Properties of films that contain arsenic: mean nearest-neighbour distance, ionisation energy and minimum direct gap

Listed here are mean nearest-neighbour distance, ionisation energy and minimum direct gap for 12 films that contain arsenic. The values were obtained from calculations with PBE in GPAW.

| crystal | crystal structure | film | mean nearest-neighbour distance (Å) | ionisation energy (eV) | minimum direct gap (eV) |
|---|---|---|---|---|---|
| HgAs2O6(11-20) | P-31m | 7.4 Å | 1.84 | 7.14 | 2.22 |
| AlGa2As3(100) | Imm2 | 4.1 Å | 2.43 | 5.38 | 1.80 |
| In3AsP2(11-20) | P3m1 | 4.3 Å | 2.53 | 5.30 | 1.73 |
| Ga4InAs5(100) | Imm2 | 4.1 Å | 2.46 | 5.22 | 1.65 |
| AlAs(110) | zinc blende | 12.2 Å | 2.47 | 5.32 | 1.62 |
| ZnSnAs2(11-20) | P3m1 | 4.2 Å | 2.48 | 5.33 | 1.42 |
| GaAlAs2(11-20) | R3m | 10.2 Å | 2.47 | 5.14 | 1.05 |
| GaIn2As3(11-20) | P3m1 | 6.4 Å | 2.57 | 4.87 | 0.83 |
| BaCd2As2(10-11) | P-3m1 | 7.1 Å | 2.81 | 3.65 | 0.67 |
| GaIn2Sb2As(11-20) | P3m1 | 6.7 Å | 2.67 | 4.74 | 0.67 |
| Ga3Sb2As(010) | Imm2 | 6.4 Å | 2.58 | 4.82 | 0.60 |
| Ga2SbAs(11-20) | R3m | 6.4 Å | 2.54 | 4.80 | 0.51 |

The ionisation energy is highest for HgAs2O6(11-20) and lowest for BaCd2As2(10-11), with values of 7.14 eV and 3.65 eV respectively. In general, the mean nearest-neighbour distance is smaller where the ionisation energy is higher. One exception is given by ZnSnAs2(11-20) and Ga4InAs5(100), with values of ionisation energy of 5.33 eV and 5.22 eV and values of mean nearest-neighbour distance of 2.48 Å and 2.46 Å. Here the crystal with the higher ionisation energy, ZnSnAs2(11-20), has the larger mean nearest-neighbour distance.